Point defects in crystals that contain chlorine and their gap between filled and empty levels, maximum atomic spin moment and substitution energy

For 10 point defects in crystals that contain chlorine we ran r2SCAN calculations in VASP. The table shows the resulting gap between filled and empty levels, maximum atomic spin moment and substitution energy.

| crystal | crystal structure | defect | gap between filled and empty levels (eV) | max. spin moment of an atom (μB) | substitution energy (eV) |
|---|---|---|---|---|---|
| K2PdCl4 | P4/mmm | Sr-doped, cell of 28 atoms | 0.0 | 0.172 | -1.901 |
| CsKScAgCl6 | F-43m | Mg-doped, cell of 40 atoms | 0.0 | 0.263 | -1.273 |
| GaTeCl | – | Sn-doped, sheet, cell of 36 atoms | 0.6 | 0.194 | 1.397 |
| RbNiCl3 | P6_3/mmc | Sb-doped, cell of 30 atoms | 0.0 | 1.523 | 2.057 |
| KFeCl4 | P2_1/c | Se-doped, cell of 24 atoms | 0.9 | 3.906 | 2.529 |
| TlCl | Cmcm | Te-doped, cell of 24 atoms | 0.2 | 0.350 | 2.818 |
| ZrTiP2Cl2 | – | Bi-doped, sheet, cell of 36 atoms | 0.3 | 0.123 | 3.008 |
| Ac2BrClO2 | P4mm | Se-doped, cell of 24 atoms | 0.6 | 0.453 | 3.103 |
| LiCl | rock salt | Mg-doped, cell of 54 atoms | 0.8 | 0.218 | 3.577 |
| CaCl2 | Pnnm | Te-doped, cell of 24 atoms | 1.1 | 0.474 | 3.593 |

Crystals with a larger gap between filled and empty levels tend to have a higher substitution energy as well, though not in every case. An example that breaks the pattern: Sn-doped GaTeCl (gap between filled and empty levels 0.6 eV, substitution energy 1.397 eV) and Te-doped TlCl (gap between filled and empty levels 0.2 eV, substitution energy 2.818 eV). Although the gap between filled and empty levels of Sn-doped GaTeCl is larger, its substitution energy is lower. Likewise, Se-doped KFeCl4 and Se-doped Ac2BrClO2 do not follow the pattern. Although the gap between filled and empty levels of Se-doped KFeCl4 (0.9 eV) is larger than that of Se-doped Ac2BrClO2 (0.6 eV), the substitution energy of Se-doped KFeCl4 (2.529 eV) is lower than that of Se-doped Ac2BrClO2 (3.103 eV). These are neutral defects. Atoms removed or added are exchanged with the pure elements, and the energies refer to that.